### Table of band gap, mean nearest-neighbour distance and formation energy for crystals of space group I4mm

Calculations with vdW-DF-C09 in SIESTA 5.4.2 gave band gap, mean nearest-neighbour distance and formation energy for 7 crystals of space group I4mm. The table collects the results.

| crystal | band gap (eV) | mean nearest-neighbour distance (Å) | formation energy (eV/atom) |
|---|---|---|---|
| VMoSe5 | 0.000 | 2.3341 | 0.1232 |
| VMoS5 | 0.000 | 2.2002 | -0.3232 |
| GeSnO2 | 0.467 | 2.1382 | -1.3279 |
| YSc2In2N5 | 0.550 | 2.2701 | -1.4188 |
| MgSn3O4 | 1.371 | 2.1074 | -1.6722 |
| YSc2Al2N5 | 0.379 | 2.1010 | -1.8830 |
| VMoO5 | 0.000 | 1.8063 | -2.1482 |

In most pairs of crystals, the one with the higher formation energy also has the larger mean nearest-neighbour distance. Compare VMoS5 with YSc2In2N5. The formation energy of VMoS5 is higher: -0.3232 eV/atom against -1.4188 eV/atom. The mean nearest-neighbour distance of VMoS5 is smaller: 2.2002 Å against 2.2701 Å.

The mean nearest-neighbour distance ranges from 1.8063 Å for VMoO5 to 2.3341 Å for VMoSe5. One element moves down its group in VMoO5 1.8063 Å, VMoS5 2.2002 Å, VMoSe5 2.3341 Å. The mean nearest-neighbour distance climbs at every step.